Using MACE with MACE-MPA-0, the shear modulus, maximum zone-centre phonon frequency without LO shift, mean nearest-neighbour distance and minimum optical phonon frequency were computed for 13 crystals that contain tin. The table below summarises the results.

```
crystal,shear modulus (GPa),"max. phonon at Γ, no LO shift (cm⁻¹)",mean nearest-neighbour distance (Å),min. optical phonon at Γ (cm⁻¹)
Si5SnPbC5 (Cm),43.42,773,1.979,47
TaSi5SnC5 (Cm),62.60,744,1.930,36
Zr2Hf2SnO10 (R-3m),94.24,605,2.208,71
MgCdSn2O6 (R3),56.49,601,2.089,116
Si4Ge7Sn (Cm),39.91,397,2.424,71
Ni6SiGeSn (P-6),35.66,366,2.334,59
LiCuSn (P6_3/mmc),19.46,322,2.711,35
FeIr2Sn3 (Cmmm),65.23,228,2.701,30
Cd2Sn2SeS3 (Pm),19.18,217,2.802,46
Ba2ZrSnSe6 (P4/mmm),12.02,183,2.854,-68
CoAg2Sn (Pm),20.86,177,2.672,56
Ge3SnPb2 (I-4m2),13.35,170,2.710,33
In7Cu4Sn (P-43m),19.61,139,2.775,53
```

Of the crystals in the table, Zr2Hf2SnO10 had the highest shear modulus, at 94.24 GPa, and Ba2ZrSnSe6 the lowest, at 12.02 GPa. The mean nearest-neighbour distance and the shear modulus generally moved in opposite directions: a larger mean nearest-neighbour distance mostly went with a lower shear modulus. One exception was FeIr2Sn3, whose mean nearest-neighbour distance of 2.701 Å was larger than the 1.979 Å of Si5SnPbC5, while its shear modulus, 65.23 GPa, was higher than that of Si5SnPbC5, 43.42 GPa. For LiCuSn and FeIr2Sn3, the mean nearest-neighbour distance was close (2.711 Å and 2.701 Å), whereas the shear modulus was not: 19.46 GPa for LiCuSn and 65.23 GPa for FeIr2Sn3. Negative entries in the phonon table marked imaginary frequencies. Where one appeared, the structure was not stable in the form that had been computed.